## Calculated formation energy, density and mean nearest-neighbour distance: crystals that contain lanthanum

In SevenNet 0.13.0, we ran SevenNet-l3i5 calculations on 10 crystals that contain lanthanum. The table holds the resulting formation energy, density and mean nearest-neighbour distance. The column with the mean atomic mass was not calculated in the simulations but taken from the formula of each crystal.

| crystal | structure | formation energy (eV/atom) | mean atomic mass (u) | density (g/cm³) | mean nearest-neighbour distance (Å) |
|---|---|---|---|---|---|
| LiLa2TaO6 | P2_1/c | -3.1429 | 56.2 | 7.00 | 2.103 |
| KLaZr2O6 | I-42m | -3.1332 | 45.6 | 5.29 | 2.226 |
| La2ScAlO6 | C2/m | -3.3997 | 44.6 | 6.00 | 2.043 |
| LaPO4 | Cmcm | -2.6813 | 39.0 | 5.42 | 1.773 |
| Sr2LiLaTi4O12 | I4/mmm | -3.0652 | 35.2 | 4.86 | 2.116 |
| LaScAl2O6 | I-42m | -3.1808 | 33.4 | 5.33 | 1.989 |
| La6SnPb | P4/mmm | -0.4567 | 144.9 | 7.42 | 3.559 |
| La3Pt2 | R-3 | -0.9988 | 161.4 | 9.55 | 3.004 |
| LaNbPb2O6 | P4/mmm | -1.9002 | 74.2 | 7.49 | 2.273 |
| LaZn | CsCl type | -0.3300 | 102.1 | 6.38 | 3.256 |

In most cases, the crystals whose mean nearest-neighbour distance is larger are also those whose mean atomic mass is higher. Not every pair fits. Take Sr2LiLaTi4O12 (mean nearest-neighbour distance 2.116 Å, mean atomic mass 35.2 u) and La2ScAlO6 (mean nearest-neighbour distance 2.043 Å, mean atomic mass 44.6 u): Sr2LiLaTi4O12 has the larger mean nearest-neighbour distance, yet its mean atomic mass is lower. With 3.559 Å, the mean nearest-neighbour distance of La6SnPb is the largest in this table. The mean nearest-neighbour distance of LaPO4, 1.773 Å, is the smallest.